We report the calculated lattice parameter c, density, volume per atom and band gap of 7 crystals of space group C2/m that contain oxygen. All values come from AM05 runs in VASP 6.6.1.

```json
[
  {"crystal": "Nb2O5", "c (Å)": 3.96, "density (g/cm³)": 4.53, "volume per atom (Å³)": 13.92, "band gap (eV)": 2.20},
  {"crystal": "Cs2CuAgO2", "c (Å)": 5.29, "density (g/cm³)": 4.59, "volume per atom (Å³)": 28.30, "band gap (eV)": 1.33},
  {"crystal": "Cs2CuAuO2", "c (Å)": 5.39, "density (g/cm³)": 5.41, "volume per atom (Å³)": 28.57, "band gap (eV)": 1.35},
  {"crystal": "HfTi3O8", "c (Å)": 4.66, "density (g/cm³)": 5.72, "volume per atom (Å³)": 10.88, "band gap (eV)": 1.91},
  {"crystal": "Zr3HfO8", "c (Å)": 4.85, "density (g/cm³)": 6.34, "volume per atom (Å³)": 12.65, "band gap (eV)": 3.62},
  {"crystal": "Sr2HfSnO6", "c (Å)": 5.77, "density (g/cm³)": 7.03, "volume per atom (Å³)": 13.42, "band gap (eV)": 4.11},
  {"crystal": "Ba2TaBiO6", "c (Å)": 6.09, "density (g/cm³)": 8.09, "volume per atom (Å³)": 15.61, "band gap (eV)": 2.41}
]
```

Crystals with a higher density tend to have a larger lattice parameter c as well. Compared with Cs2CuAgO2, HfTi3O8 has a higher density, 5.72 g/cm³ against 4.59 g/cm³, and nevertheless a smaller lattice parameter c, 4.66 Å against 5.29 Å.

The density of Nb2O5, 4.53 g/cm³, is close to that of Cs2CuAgO2, 4.59 g/cm³. Their lattice parameters c, 3.96 Å and 5.29 Å, are not. Ba2TaBiO6 has the largest lattice parameter c in the table at 6.09 Å, while Nb2O5 has the smallest at 3.96 Å.